Calculated values of formation energy and minimum direct gap across crystals of space group P3m1

We compute the formation energy and minimum direct gap of 6 crystals of space group P3m1 with PBE, using VASP, and collect the results in the table below. Unlike the other columns, the mean atomic mass is not a calculated result. It follows from the formula alone.

| crystal | mean atomic mass (u) | formation energy (eV/atom) | minimum direct gap (eV) |
|---|---|---|---|
| Zn5HgSe3S3 | 71.72 | −0.623 | 0.7 |
| YAlGa4N6 | 39.90 | −0.688 | 1.8 |
| ScGa2N3 | 37.74 | −0.818 | 2.0 |
| Mg3CdS4 | 39.20 | −1.222 | 2.2 |
| BeCdO2 | 38.36 | −1.552 | 0.8 |
| CaTiSO2 | 30.40 | −2.518 | 1.9 |

Zn5HgSe3S3 has the highest formation energy in the table (−0.623 eV/atom), and CaTiSO2 has the lowest formation energy (−2.518 eV/atom). The mean atomic mass and the formation energy follow a common trend: where the mean atomic mass is higher, the formation energy is usually higher too. Compared with ScGa2N3, Mg3CdS4 has a higher mean atomic mass (39.20 u against 37.74 u), yet a lower formation energy (−1.222 eV/atom against −0.818 eV/atom), contrary to the trend.